Point defects in crystals that contain germanium and their maximum atomic spin moment, change in volume per atom, distance to the site's neighbours and gap between filled and empty levels

I ran r2SCAN calculations in VASP for 8 point defects in crystals that contain germanium. The table gives their maximum atomic spin moment, change in volume per atom, distance to the site's neighbours and gap between filled and empty levels.

| crystal | crystal structure | defect | max. spin moment of an atom (μB) | change in volume (%) | mean distance to neighbours (Å) | gap between filled and empty levels (eV) |
|---|---|---|---|---|---|---|
| SiGeN2O | Cc | 25% Ga | 0.269 | 3.885 | 1.88 | 0.00 |
| Si3Ge3N8 | C2 | In-doped, cell of 28 atoms | 0.458 | 4.880 | 2.08 | 0.27 |
| Si5GeN8 | I-4 | 20% In | 0.126 | 10.314 | 2.04 | 0.00 |
| HfGeO4 | I4_1/a | P-doped, cell of 24 atoms | 0.303 | 5.602 | 2.19 | 1.13 |
| Cd2GeSn2O8 | C2/m | Cr-doped, cell of 26 atoms | 2.100 | −2.941 | 1.95 | 0.46 |
| SiGe5N8 | Pm | Al-doped, cell of 28 atoms | 0.270 | 0.301 | 1.85 | 0.00 |
| Zr3GeO8 | I-42m | P-doped, cell of 24 atoms | 0.337 | 8.351 | 2.52 | 1.03 |
| Ge2SnN4 | P2_1/m | Al-doped, cell of 28 atoms | 0.270 | 0.323 | 1.86 | 0.00 |

Split the table by whether the crystals contain nitrogen. The 5 that do average 0.05 eV in gap between filled and empty levels, the others 0.87 eV. Crystals with a larger gap between filled and empty levels mostly have a larger distance to the site's neighbours as well. It is a tendency, not a strict rule. P-doped HfGeO4 is one case that doesn't fit. Its gap between filled and empty levels of 1.13 eV is larger than the 1.03 eV of P-doped Zr3GeO8. Its distance to the site's neighbours of 2.19 Å is smaller than the 2.52 Å of P-doped Zr3GeO8.